This covers 12 crystals of space group R3m. For each one the table gives minimum optical phonon frequency and volume per atom, calculated with PBE in GPAW.

```
crystal   min. optical phonon at Γ (cm⁻¹)  volume per atom (Å³)
ZnSiN2                             164.35                10.792
MgZnO2                             118.32                12.268
ScInN2                             107.97                15.222
CoPdSeO                            102.72                14.542
GaBAs2                              80.75                18.800
NaAgBrCl                            55.96                24.403
In2AsP                              47.70                27.813
MnCdTe2                             32.88                33.751
ZnHgSe2                             32.84                26.966
ZnHgTeS                             31.81                28.027
GaSbAs2                             28.27                30.147
HgCdSe2                             27.54                30.190
```

The volume per atom ranges from 10.792 Å³ for ZnSiN2 to 33.751 Å³ for MnCdTe2. Crystals with a larger volume per atom mostly have a lower minimum optical phonon frequency. It's a tendency, not a rule. It doesn't hold for every pair. MnCdTe2 has a volume per atom of 33.751 Å³ and ZnHgTeS one of 28.027 Å³. Still, the minimum optical phonon frequency of MnCdTe2 (32.88 cm⁻¹) is higher than that of ZnHgTeS (31.81 cm⁻¹).